Table of band gap, ionisation energy and electron affinity for films that contain magnesium

The table lists the band gap, ionisation energy and electron affinity of 18 films that contain magnesium. All values were calculated with SCAN in VASP. The crystal structures were relaxed with PBEsol before these calculations.

| crystal | crystal structure | film | band gap (eV) | ionisation energy (eV) | electron affinity (eV) |
|---|---|---|---|---|---|
| Mg2OsH6(111) | Fm-3m | 3.8 Å | 4.231 | 5.432 | 1.201 |
| MgWO4(110) | I4_1/amd | 7.1 Å | 4.200 | 7.548 | 3.348 |
| MgO(001) | rock salt | 6.3 Å | 4.073 | 5.496 | 1.423 |
| MgSnO3(0001) | R-3 | 18.8 Å | 3.467 | 6.502 | 3.035 |
| MgTa2O6(001) | P4_2/mnm | 18.4 Å | 3.051 | 7.801 | 4.751 |
| MgCdS2(11-20) | P3m1 | 8.2 Å | 2.998 | 6.658 | 3.660 |
| MgZnO2(100) | Pmn2_1 | 9.8 Å | 2.559 | 5.975 | 3.417 |
| Mg2SeS(010) | Pmmn | 16.0 Å | 2.553 | 5.237 | 2.684 |
| MgZn2Te3(11-20) | P3m1 | 8.7 Å | 2.421 | 5.623 | 3.202 |
| Mg2AsCl(11-20) | R3m | 4.4 Å | 2.022 | 5.561 | 3.539 |
| Mg2AsI(11-20) | P3m1 | 8.2 Å | 1.696 | 5.072 | 3.377 |
| MgGeAs2(010) | Pna2_1 | 4.2 Å | 1.442 | 5.615 | 4.173 |
| MgGeN2(11-20) | P3m1 | 9.6 Å | 1.043 | 5.042 | 3.998 |
| CaMg2Bi2(0001) | P-3m1 | 22.8 Å | 0.808 | 3.822 | 3.014 |
| Mg2Si(110) | antifluorite | 8.9 Å | 0.775 | 3.975 | 3.199 |
| Mg2Ge(111) | antifluorite | 11.0 Å | 0.761 | 3.362 | 2.600 |
| Mg4ZnO5(100) | C2/m | 17.2 Å | 0.505 | 4.423 | 3.918 |
| Mg2ZnO3(10-10) | P-3m1 | 10.4 Å | 0.323 | 4.041 | 3.718 |

- Mg2OsH6(111) has the largest band gap in the table, 4.231 eV. Mg2ZnO3(10-10) has the smallest band gap, 0.323 eV.
- The table shows a trend. Where the band gap is larger, the ionisation energy is mostly higher.
- The trend does not hold for Mg2OsH6(111) and MgCdS2(11-20). Band gap: 4.231 eV for Mg2OsH6(111), 2.998 eV for MgCdS2(11-20). Ionisation energy: 5.432 eV for Mg2OsH6(111), 6.658 eV for MgCdS2(11-20). So Mg2OsH6(111) has the larger band gap, but its ionisation energy is lower.
- Mg2OsH6(111) and MgWO4(110) are close in band gap, with 4.231 eV and 4.200 eV. Still, their values of ionisation energy are far apart, 5.432 eV and 7.548 eV.
- 3 crystals in the table contain germanium. Their mean band gap is 1.082 eV, against 2.379 eV for the rest.